For 14 lead vacancies, the maximum shift of a host atom and outward shift of the neighbours were calculated with GPAW at the PBE level and are given in the table.

| crystal | crystal structure | defect | max. shift of a host atom (Å) | mean outward shift of neighbours (Å) |
|---|---|---|---|---|
| PbSe | rock salt | Pb vacancy, cell of 31 atoms | 0.1 | 0.05 |
| LiPb | CsCl type | Pb vacancy, cell of 31 atoms | 0.1 | -0.13 |
| Si3GePb3C5 | P3m1 | Pb vacancy (site 1 of 3), cell of 35 atoms | 0.2 | 0.04 |
| Si2Ge4SnPb | I-4 | Pb vacancy, cell of 31 atoms | 0.2 | -0.17 |
| Pb3Te2Se | P-3m1 | Pb vacancy (next to 3 Se and 3 Te), cell of 23 atoms | 0.2 | 0.05 |
| MgPb2SeS2 | Immm | Pb vacancy, cell of 29 atoms | 0.2 | 0.09 |
| SnPbTeSe | R3m | Pb vacancy, cell of 27 atoms | 0.2 | 0.11 |
| BaPbSeS | R3m | Pb vacancy, cell of 27 atoms | 0.3 | 0.23 |
| Sn2Pb3SeS4 | Cm | Pb vacancy (site 2 of 3), cell of 29 atoms | 0.3 | 0.17 |
| Si2Pb3C3 | – | Pb vacancy (next to 3 C), sheet, cell of 31 atoms | 0.4 | -0.05 |
| Au2Pb | cubic Laves | Pb vacancy, cell of 23 atoms | 0.5 | -0.07 |
| PbCO4 | I4_1md | Pb vacancy, cell of 23 atoms | 0.7 | 0.40 |
| CsTlPb2F6 | R3 | Pb vacancy (site 2 of 2), cell of 29 atoms | 1.8 | 0.34 |
| SiGe2Pb3 | P3m1 | Pb vacancy (next to 4 Ge), cell of 23 atoms | 3.1 | -0.91 |

Comparing the outward shift of the neighbours with the maximum shift of a host atom for these crystals gives no clear relation. The largest outward shift of the neighbours in the table is that of the Pb vacancy in PbCO4, 0.40 Å, and the smallest is that of the Pb vacancy in SiGe2Pb3, -0.91 Å.